Calculated electron affinity, surface energy, mean nearest-neighbour distance and band gap of 11 films that contain aluminium. Method PBEsol, program unnamed.

| crystal | crystal structure | film | electron affinity (eV) | surface energy (J/m²) | mean nearest-neighbour distance (Å) | band gap (eV) |
|---|---|---|---|---|---|---|
| LiAlO2(001) | P4_12_12 | 7.8 Å | 2.54 | 1.7 | 1.756 | 3.79 |
| NbAlO4(010) | Pnc2 | 6.9 Å | 4.73 | 1.8 | 1.826 | 2.83 |
| AlN(10-10) | wurtzite | 16.2 Å | 2.93 | 2.3 | 1.857 | 2.78 |
| AlP(10-10) | wurtzite | 10.0 Å | 3.98 | 0.9 | 2.322 | 1.75 |
| AlGa2InSb4(11-20) | R3m | 4.4 Å | 3.82 | 0.4 | 2.634 | 1.09 |
| Al2GaAsP2(010) | Imm2 | 7.8 Å | 4.37 | 0.9 | 2.355 | 1.08 |
| AlAs(110) | zinc blende | 18.1 Å | 4.50 | 0.8 | 2.445 | 0.85 |
| AlGa2Sb3(110) | C222_1 | 17.4 Å | 4.10 | 0.8 | 2.663 | 0.56 |
| AlInCu2O4(10-10) | P-3m1 | 13.3 Å | 4.51 | 0.5 | 1.881 | 0.41 |
| AlInSbP(11-20) | R3m | 10.5 Å | 4.44 | 0.4 | 2.505 | 0.30 |
| AlGa4Bi5(100) | Imm2 | 9.0 Å | 3.95 | 0.4 | 2.734 | 0.16 |

Crystals with a larger band gap mostly have a higher surface energy. Against the trend, AlGa2InSb4(11-20) has a larger band gap than AlGa2Sb3(110), 1.09 eV against 0.56 eV, while its surface energy of 0.4 J/m² is lower than the 0.8 J/m² of AlGa2Sb3(110). Mean band gap: 2.34 eV for the 3 crystals that contain oxygen, 1.07 eV for the rest.